Listed below are 7 crystals that contain silicon with their effective hole mass, volume per atom and effective electron mass. All values were calculated with MS1 in VASP. It should be kept in mind that these calculations do not establish whether every crystal listed can be made. Some are known only on paper.

```json
[
  {"crystal": "Ca6SiSnO2 (Fm-3m)", "hole mass (mₑ)": 0.08, "volume per atom (Å³)": 22.2, "electron mass (mₑ)": 0.07},
  {"crystal": "Sr3SiO (Imma)", "hole mass (mₑ)": 0.18, "volume per atom (Å³)": 26.1, "electron mass (mₑ)": 0.17},
  {"crystal": "Cd2SiGeP4 (I-4)", "hole mass (mₑ)": 0.31, "volume per atom (Å³)": 22.0, "electron mass (mₑ)": 0.27},
  {"crystal": "Be2SiSnSb2As2 (P1)", "hole mass (mₑ)": 0.18, "volume per atom (Å³)": 23.4, "electron mass (mₑ)": 0.28},
  {"crystal": "Be2SiSnAs4 (I-4)", "hole mass (mₑ)": 0.21, "volume per atom (Å³)": 20.7, "electron mass (mₑ)": 0.31},
  {"crystal": "Sr6Si2SO (C2/m)", "hole mass (mₑ)": 0.32, "volume per atom (Å³)": 30.1, "electron mass (mₑ)": 0.32},
  {"crystal": "SiS2 (I-42d)", "hole mass (mₑ)": 1.30, "volume per atom (Å³)": 23.0, "electron mass (mₑ)": 0.56}
]
```

No clear relation between the effective electron mass and the volume per atom can be seen in this table. The mean volume per atom is 26.1 Å³ among the 3 crystals that contain oxygen and 22.3 Å³ among the others. The largest volume per atom in the table is found for Sr6Si2SO (30.1 Å³), and the smallest for Be2SiSnAs4 (20.7 Å³).